# Shear modulus and lattice parameter a for a set of crystals of space group R3

We report the shear modulus and lattice parameter a of 12 crystals of space group R3. The values were obtained from SevenNet-l3i5+D3(BJ) calculations in SevenNet.

```
crystal	shear modulus (GPa)	a (Å)
ScAlGa2O6	89.51	5.0601
HfZn2SiO6	97.67	5.0902
HfZn2GeO6	84.73	5.1803
ZrTiZn2O6	62.78	5.2329
ScGa2InO6	69.55	5.2515
HfZn2SnO6	71.01	5.3158
NaLiNbSbO6	81.98	5.3483
HfZn2PbO6	56.46	5.3904
Y3AlO6	65.49	5.5597
MgZn5O6	37.83	5.6578
LuAlGa2S6	27.48	6.2552
LaYI6	5.35	7.5603
```

Across the table, the shear modulus spans from 5.35 GPa for LaYI6 up to 97.67 GPa for HfZn2SiO6. There is a tendency for the lattice parameter a to be smaller where the shear modulus is higher. NaLiNbSbO6 and ZrTiZn2O6 run against this tendency. NaLiNbSbO6 has the higher shear modulus of the two (81.98 GPa against 62.78 GPa), yet its lattice parameter a is larger (5.3483 Å against 5.2329 Å). The series HfZn2SiO6 97.67 GPa, HfZn2GeO6 84.73 GPa, HfZn2SnO6 71.01 GPa, HfZn2PbO6 56.46 GPa replaces one element by the next one down its group. The shear modulus falls with each replacement.

Calculations of this kind do not show whether all of these crystals can be made. Some of them exist only on paper.